Calculations with PBEsol in Quantum ESPRESSO 7.5 yield the electron affinity, surface energy and band gap of 15 films with (11-20) faces, which the table collects.

```
crystal,crystal structure,film,electron affinity (eV),surface energy (J/m²),band gap (eV)
KTlBr2(11-20),P-3m1,6.8 Å,2.53,0.2,2.879
Mg2Zn3Se2S3(11-20),R3m,5.9 Å,3.43,0.5,2.625
LiAlO2(11-20),R-3m,4.2 Å,2.74,2.3,2.518
MgZnNF(11-20),P-6m2,3.5 Å,2.80,0.5,2.427
AlGa2P2N(11-20),P3m1,3.6 Å,3.63,0.5,2.188
Zn2TeS(11-20),P3m1,6.1 Å,3.53,0.3,2.103
AlGa3AsP3(11-20),R3m,3.9 Å,3.82,0.7,1.787
Al3InN4(11-20),P3m1,8.0 Å,3.99,1.8,1.406
Cd4HgSe4S(11-20),R3m,6.4 Å,4.28,0.3,1.277
CdPbSeS(11-20),R3m,8.2 Å,3.67,0.4,1.211
GaCuS2(11-20),P3m1,7.5 Å,4.20,0.3,1.032
GaBP2(11-20),P3m1,7.0 Å,4.29,0.6,0.894
AlIn2Sb2P(11-20),P3m1,8.7 Å,4.02,0.3,0.849
AlGa2AsP2(11-20),P3m1,9.8 Å,4.53,0.8,0.777
Si7C(11-20),P3m1,9.1 Å,4.52,0.8,0.431
```

The largest electron affinity in the table belongs to AlGa2AsP2(11-20), the smallest electron affinity to KTlBr2(11-20). As a tendency, the electron affinity is smaller in those crystals whose band gap is larger.

Al3InN4(11-20) and CdPbSeS(11-20) depart from this pattern. The band gap is larger for Al3InN4(11-20) (1.406 eV) than for CdPbSeS(11-20) (1.211 eV), yet the electron affinity of Al3InN4(11-20), at 3.99 eV, is larger than the 3.67 eV found for CdPbSeS(11-20). Cd4HgSe4S(11-20) and AlIn2Sb2P(11-20) form a second exception: Cd4HgSe4S(11-20) has the larger band gap (1.277 eV against 0.849 eV), yet its electron affinity is larger (4.28 eV against 4.02 eV). The mean electron affinity is 3.25 eV for the 3 crystals that contain zinc and 3.85 eV for the others.